We calculated the density, volume per atom and minimum optical phonon frequency of 9 crystals that contain zirconium using PBE as implemented in VASP, and the results are collected in the following table.

| crystal | density (g/cm³) | volume per atom (Å³) | min. optical phonon at Γ (cm⁻¹) |
|---|---|---|---|
| ZrTe (WC type) | 7.489 | 24.3 | 197.1 |
| Zr2NiPtSi4 (Pm) | 7.458 | 15.3 | 79.3 |
| ZrCdN2 (R-3m) | 7.313 | 13.1 | 66.2 |
| ZrHfGeO6 (P3m1) | 7.681 | 10.5 | 36.3 |
| ZrHfPb2O6 (Cm) | 8.735 | 14.8 | 30.4 |
| Y2Zr2O7 (Fd-3m) | 5.345 | 13.3 | 23.8 |
| ZrHf3Se8 (P-4m2) | 7.261 | 24.0 | -53.8 |
| Zr3HfS8 (P-4m2) | 4.732 | 20.7 | -69.7 |
| RbZr2InO6 (I-42m) | 5.787 | 13.7 | -139.7 |

A higher density is mostly found in crystals whose minimum optical phonon frequency is also higher. This trend does not hold for every pair, however. Of Zr2NiPtSi4 and ZrHfPb2O6, Zr2NiPtSi4 has the higher minimum optical phonon frequency (79.3 cm⁻¹ against 30.4 cm⁻¹), yet its density (7.458 g/cm³) is lower than that of ZrHfPb2O6 (8.735 g/cm³).

The table gives phonon frequencies, and any entry with a negative sign should be read as an imaginary frequency. Such a frequency shows that the structure, as given, is not stable.